Here are 11 crystals that contain oxygen together with their band gap and volume per atom. These values are calculated, not measured: the method is r2SCAN, and the program is VASP. The mean atomic mass listed here follows from the formula and does not depend on the calculations.

| crystal | band gap (eV) | volume per atom (Å³) | mean atomic mass (u) |
|---|---|---|---|
| Ba3SnO4 (Amm2) | 1.99 | 20.22 | 74.34 |
| Cd4HgO5 (I4/m) | 0.00 | 13.46 | 73.02 |
| Zr2SnPb3O9 (Cmmm) | 3.04 | 14.18 | 71.12 |
| Ru2Bi2O7 (Fd-3m) | 0.00 | 12.40 | 66.55 |
| Re2WO9 (P-3m1) | 0.00 | 13.45 | 58.35 |
| LuVO4 (I4_1/a) | 2.90 | 11.38 | 48.32 |
| LaCrTeO6 (P-31m) | 0.00 | 13.94 | 46.06 |
| SrMnO2 (P4/mmm) | 0.00 | 13.37 | 43.64 |
| InP2BrO4 (P4/mmm) | 0.00 | 13.10 | 40.08 |
| CrO (P4_2/mmc) | 1.51 | 11.60 | 34.00 |
| V2Zn2O7 (C2/m) | 2.31 | 12.12 | 31.33 |

- Of all the crystals listed, Ba3SnO4 has the largest volume per atom, 20.22 Å³, while LuVO4 has the smallest, 11.38 Å³.
- As a rule, volume per atom and mean atomic mass move together in this table. A larger volume per atom tends to come with a higher mean atomic mass, though not in every case.
- An exception appears with LaCrTeO6 and Ru2Bi2O7. Although LaCrTeO6 has the larger volume per atom (13.94 Å³ against 12.40 Å³), its mean atomic mass of 46.06 u is lower than the 66.55 u of Ru2Bi2O7.
- InP2BrO4 and LuVO4 also go against the tendency. The volume per atom of InP2BrO4 is larger (13.10 Å³ versus 11.38 Å³), and still the mean atomic mass of InP2BrO4, at 40.08 u, is lower than that of LuVO4, at 48.32 u.
- Zr2SnPb3O9 and LaCrTeO6 have almost equal volume per atom, 14.18 Å³ and 13.94 Å³. Their mean atomic mass, however, is quite different, 71.12 u for Zr2SnPb3O9 and 46.06 u for LaCrTeO6.